Table of change in volume per atom, substitution energy and distance to the site's neighbours for carbon-doped crystals that contain nitrogen

Below are the change in volume per atom, substitution energy and distance to the site's neighbours of 7 carbon-doped crystals that contain nitrogen, all calculated with SevenNet-l3i5 using SevenNet.

```
crystal,crystal structure,defect,change in volume (%),substitution energy (eV),mean distance to neighbours (Å)
Ca2NCl,P-3m1,"C-doped, cell of 36 atoms",1.05,3.394,2.507
ScInN2,R-3m,"C-doped, cell of 28 atoms",0.34,2.001,2.300
ScN,rock salt,"C-doped, cell of 32 atoms",0.79,3.206,2.280
Zr3Hf2NbN6,P2/m,"C-doped, cell of 24 atoms",0.51,1.224,2.269
InAlN2,Cm,"C-doped, cell of 36 atoms",0.75,3.280,2.024
ZnGeN2,R3m,"C-doped, −0.8% biaxial strain in the (0001) plane, cell of 28 atoms",0.51,3.206,1.941
Ge3N4,I-43d,"C-doped, cell of 28 atoms",0.48,2.030,1.867
```

In this set, C-doped Ca2NCl has the highest substitution energy and C-doped Zr3Hf2NbN6 the lowest substitution energy, with values of 3.394 eV and 1.224 eV. Crystals with a larger change in volume per atom mostly have a higher substitution energy as well. An exception to this is C-doped Zr3Hf2NbN6. Its change in volume per atom (0.51 %) is larger than that of C-doped Ge3N4 (0.48 %), yet its substitution energy (1.224 eV) is lower than the 2.030 eV of C-doped Ge3N4.